On the mean nearest-neighbour distance, density and formation energy of crystals that contain molybdenum

The following table holds the mean nearest-neighbour distance, density and formation energy of 18 crystals that contain molybdenum. Each value was obtained from an r2SCAN calculation in VASP.

| crystal | structure | mean nearest-neighbour distance (Å) | density (g/cm³) | formation energy (eV/atom) |
|---|---|---|---|---|
| Mo3Sb2 | R-3m | 2.7577 | 9.00 | 0.112 |
| Ti3NbMo4 | P4/mmm | 2.7478 | 8.06 | -0.049 |
| W5Mo | Cmmm | 2.7426 | 17.64 | -0.001 |
| Re5Mo3 | P4/mmm | 2.6966 | 16.71 | 0.121 |
| Ta2MoSi6 | I4/mmm | 2.6343 | 8.18 | -0.392 |
| Zr2V3W4Mo | Cmm2 | 2.6203 | 12.05 | 0.063 |
| PtWMoSi3 | Amm2 | 2.5614 | 10.91 | -0.045 |
| MoAs | P6_3/mmc | 2.5498 | 8.76 | -0.260 |
| Mo3Si | Pm-3n | 2.5160 | 8.99 | -0.325 |
| Ti3Co7Mo3 | R3m | 2.4643 | 8.63 | -0.043 |
| MoSnS4 | Cmmm | 2.4250 | 4.49 | -0.368 |
| HfTa2MoC4 | R3m | 2.2270 | 12.66 | -0.657 |
| VW2Mo3C6 | P3m1 | 2.1773 | 10.53 | -0.210 |
| WMo3N4 | Fmm2 | 2.1569 | 10.90 | -0.461 |
| TiMoN2 | P6_3/mmc | 2.1555 | 7.24 | -1.153 |
| TiMoN2 | R-3m | 2.1156 | 7.29 | -1.119 |
| HfTi2MoN4 | P4mm | 2.1095 | 8.63 | -1.530 |
| ZrHf2MoO8 | P-42m | 2.0517 | 8.62 | -3.370 |

The formation energy ranges from -3.370 eV/atom for ZrHf2MoO8 to 0.121 eV/atom for Re5Mo3. The mean nearest-neighbour distance and the formation energy mostly rise together in this table. One exception is Ta2MoSi6. Its mean nearest-neighbour distance of 2.6343 Å exceeds the 2.4643 Å of Ti3Co7Mo3, but its formation energy (-0.392 eV/atom) is lower than that of Ti3Co7Mo3 (-0.043 eV/atom). Of the crystals in the table, 3 contain hafnium. Their formation energy averages -1.852 eV/atom, against -0.275 eV/atom for the others.